# Reading a table of vanadium-doped crystals: substitution energy, distance to the site's neighbours and maximum gap near the Fermi level

We begin with a table of 8 vanadium-doped crystals, giving the substitution energy, distance to the site's neighbours and maximum gap near the Fermi level of each as calculated with PBE+D3(BJ) in the program VASP 6.6.1.

```
crystal   crystal structure                     defect  substitution energy (eV)  mean distance to neighbours (Å)  max. gap near the Fermi level (eV)
MoTeS                    Cm  V-doped, cell of 27 atoms                       0.1                            2.606                               0.566
Mo2TeSe3               P3m1  V-doped, cell of 24 atoms                       0.1                            2.567                               0.379
WMoSe4                P-3m1  V-doped, cell of 36 atoms                      −0.3                            2.478                               0.479
W4Se7S                 P3m1  V-doped, cell of 36 atoms                      −0.3                            2.428                               0.715
Mo2SeS3                 R3m  V-doped, cell of 24 atoms                      −0.1                            2.352                               0.502
WS2                P6_3/mmc  V-doped, cell of 24 atoms                      −0.1                            2.351                               0.725
WMo2S6                   Cm  V-doped, cell of 27 atoms                       0.0                            2.347                               0.727
WMoS4                   R3m  V-doped, cell of 24 atoms                       0.0                            2.344                               0.719
```

Looking down the distance to the site's neighbours column, the values run from 2.344 Å for V-doped WMoS4 up to 2.606 Å for V-doped MoTeS. The maximum gap near the Fermi level and the distance to the site's neighbours broadly move in opposite directions: the crystals with a larger maximum gap near the Fermi level are, for the most part, those with a smaller distance to the site's neighbours. Compare V-doped MoTeS with V-doped WMoSe4: V-doped MoTeS has the larger maximum gap near the Fermi level, 0.566 eV as against 0.479 eV, and yet its distance to the site's neighbours (2.606 Å) is larger than that of V-doped WMoSe4 (2.478 Å).